### Table of lattice parameter a and density, crystals of the Cu3Au type

For 10 crystals of the Cu3Au type I calculated lattice parameter a and density with MEAM. The runs were done in LAMMPS, and the results are in the table. The mean atomic mass is not a calculated result. It follows directly from the formula.

```json
[
  {"crystal": "Ti3Co", "a (Å)": 3.904, "density (g/cm³)": 5.7, "mean atomic mass (u)": 50.63},
  {"crystal": "AlFe3", "a (Å)": 3.663, "density (g/cm³)": 6.6, "mean atomic mass (u)": 48.63},
  {"crystal": "Zr3Cu", "a (Å)": 4.323, "density (g/cm³)": 6.9, "mean atomic mass (u)": 84.30},
  {"crystal": "MnCo3", "a (Å)": 3.548, "density (g/cm³)": 8.6, "mean atomic mass (u)": 57.93},
  {"crystal": "Ni3Cu", "a (Å)": 3.544, "density (g/cm³)": 8.9, "mean atomic mass (u)": 59.91},
  {"crystal": "TiPd3", "a (Å)": 3.907, "density (g/cm³)": 10.2, "mean atomic mass (u)": 91.78},
  {"crystal": "NiPd3", "a (Å)": 3.825, "density (g/cm³)": 11.2, "mean atomic mass (u)": 94.49},
  {"crystal": "CuPd3", "a (Å)": 3.807, "density (g/cm³)": 11.5, "mean atomic mass (u)": 95.70},
  {"crystal": "CoPd3", "a (Å)": 3.791, "density (g/cm³)": 11.5, "mean atomic mass (u)": 94.55},
  {"crystal": "VPt3", "a (Å)": 3.865, "density (g/cm³)": 18.3, "mean atomic mass (u)": 159.05}
]
```

Of all entries, Zr3Cu has the largest lattice parameter a, at 4.323 Å. Ni3Cu has the smallest, at 3.544 Å. There is no discernible trend of lattice parameter a with mean atomic mass among these entries.